## Crystals with the rock-salt structure: densities of states near the Fermi level

We calculated the densities of states near the Fermi level of 13 crystals with the rock-salt structure. The method was PBE, and the program was Elk. The crystal structures were relaxed beforehand with r2SCAN. The mean atomic mass is not a calculated result. It follows directly from the chemical formula.

```
crystal  mean atomic mass (u)  DOS within 0.2 eV of the Fermi level (states/eV per atom)
SiC                        20                                                      0.133
ScN                        29                                                      0.020
TiN                        31                                                      0.420
VN                         32                                                      0.831
ZrN                        53                                                      0.339
NbN                        53                                                      0.496
CdO                        64                                                      0.038
InN                        64                                                      0.009
LaP                        85                                                      0.075
TaC                        96                                                      0.318
TaP                       106                                                      0.687
LaAs                      107                                                      0.083
CuBi                      136                                                      0.469
```

Mean atomic mass and density of states near the Fermi level show no clear relation in this table.